# Computed volume per atom and density of states near the Fermi level of crystals that contain selenium

The data set covers 10 crystals that contain selenium. For each crystal it gives volume per atom and density of states near the Fermi level, calculated with rev-vdW-DF2 using VASP.

\begin{tabular}{lrrr}
\hline
crystal & structure & volume per atom (Å³) & DOS within 0.2 eV of the Fermi level (states/eV per atom) \\
\hline
Zr2Pb2Te3Se3 & Amm2 & 32.532 & 0.23 \\
Cu2SeI2 & Pmmm & 30.619 & 1.01 \\
Hg2SnTe2Se & P3m1 & 27.804 & 0.28 \\
TiPtTe2Se2 & Pm & 23.877 & 0.23 \\
Nb2TeSe2S & P3m1 & 22.465 & 1.05 \\
HfTaSe2S2 & P-6m2 & 21.913 & 0.55 \\
TaMoSe4 & Cm & 21.021 & 0.59 \\
PtMoSe4 & P-6m2 & 20.928 & 0.56 \\
NbCrSe2S2 & P3m1 & 18.878 & 0.54 \\
Mo2SeS3 & P3m1 & 18.201 & 0.40 \\
\hline
\end{tabular}

No clear trend links volume per atom and density of states near the Fermi level in these data. The 4 crystals that contain sulfur have a mean volume per atom of 20.364 Å³. The others have a mean of 26.130 Å³. The volume per atom ranges from 18.201 Å³ for Mo2SeS3 to 32.532 Å³ for Zr2Pb2Te3Se3.